The gap between filled and empty levels and maximum atomic spin moment of 6 point defects in crystals that contain lutetium are given below. These values come from calculations with HSE06 in VASP. Before these calculations, all structures had been relaxed with r2SCAN.

```
crystal,crystal structure,defect,gap between filled and empty levels (eV),max. spin moment of an atom (μB)
LuScTa2O8,P2,"Zr-doped, cell of 24 atoms",0.3,0.30
LuAl3O6,R3,"Lu vacancy, cell of 39 atoms",1.4,0.63
Lu2TaNbO8,P2,"Lu vacancy (site 1 of 2), cell of 23 atoms",1.6,0.55
LuVO4,I4_1/a,"Sn-doped, cell of 24 atoms",0.0,0.14
LuScB2O6,R-3,"Sc vacancy, cell of 39 atoms",0.0,0.35
LuScAl2O6,P-3m1,"N-doped, cell of 30 atoms",1.3,0.52
```

There is a general trend between the maximum atomic spin moment and the gap between filled and empty levels. It is not strict, but a larger maximum atomic spin moment mostly means a larger gap between filled and empty levels. An exception to the trend: the Lu vacancy in LuAl3O6 has a larger maximum atomic spin moment than the Lu vacancy in Lu2TaNbO8 (0.63 μB against 0.55 μB), but a smaller gap between filled and empty levels (1.4 eV against 1.6 eV). Look at the column for the maximum atomic spin moment. Its largest entry, 0.63 μB, is that of the Lu vacancy in LuAl3O6. Its smallest entry, 0.14 μB, is that of Sn-doped LuVO4.